Below, maximum atomic spin moment and maximum gap near the Fermi level for 8 point defects in crystals that contain oxygen. All of it was calculated in VASP at the DD-PBE0 level. Before these calculations, the structures had been relaxed with r2SCAN.

```
crystal   crystal structure                        defect  max. spin moment of an atom (μB)  max. gap near the Fermi level (eV)
Sr3AlO4F             I4/mcm     K-doped, cell of 36 atoms                             0.097                                6.02
ZnO               rock salt  Zn vacancy, cell of 31 atoms                             0.129                                2.01
AlAgSiO4                I-4     B-doped, cell of 35 atoms                             0.121                                3.70
HfO2                 Pca2_1     H-doped, cell of 24 atoms                             0.192                                3.83
Ni2SiO4              spinel                       3.12% C                             1.672                                2.30
Zr3TiO8               I-42m    Bi-doped, cell of 24 atoms                             0.192                                2.55
CaO               rock salt    As-doped, cell of 32 atoms                             0.377                                3.64
Pt2Bi2O7              Fd-3m    Cr-doped, cell of 44 atoms                             2.534                                1.27
```

A larger maximum atomic spin moment usually comes with a smaller maximum gap near the Fermi level here, with some exceptions. Take As-doped CaO and the Zn vacancy in ZnO: the maximum atomic spin moment is larger for As-doped CaO (0.377 μB against 0.129 μB), but the maximum gap near the Fermi level is larger (3.64 eV against 2.01 eV). Looking at maximum gap near the Fermi level, the range runs from 1.27 eV for Cr-doped Pt2Bi2O7 up to 6.02 eV for K-doped Sr3AlO4F.